# Minimum direct gap and mean nearest-neighbour distance in crystals of four elements

Calculations with LDA in SIESTA gave the minimum direct gap and mean nearest-neighbour distance of 8 crystals of four elements. The table shows the results. The column for mean atomic mass does not come from the calculations. It is taken from the formula.

| crystal | structure | minimum direct gap (eV) | mean atomic mass (u) | mean nearest-neighbour distance (Å) |
|---|---|---|---|---|
| ZnInPTe | R3m | 0.5 | 84.7 | 2.45 |
| ZrHfPb2O6 | R3m | 2.8 | 78.0 | 2.11 |
| AlGaSbAs | P3m1 | 0.4 | 73.3 | 2.50 |
| GaInAsP | P3m1 | 0.2 | 72.6 | 2.42 |
| Mg2CdWO6 | Imm2 | 1.8 | 44.1 | 1.92 |
| AlInCu2O4 | C2/m | 1.3 | 41.6 | 1.87 |
| Zr2SiGeO8 | I-4m2 | 4.8 | 34.3 | 1.76 |
| LiAlC2O6 | R-3 | 5.1 | 15.4 | 1.43 |

The mean nearest-neighbour distance ranges from 1.43 Å for LiAlC2O6 to 2.50 Å for AlGaSbAs. In most cases, a larger mean nearest-neighbour distance comes with a higher mean atomic mass. AlGaSbAs and ZnInPTe go against this trend. AlGaSbAs has the larger mean nearest-neighbour distance of the two, 2.50 Å against 2.45 Å. Yet its mean atomic mass is lower: 73.3 u against 84.7 u.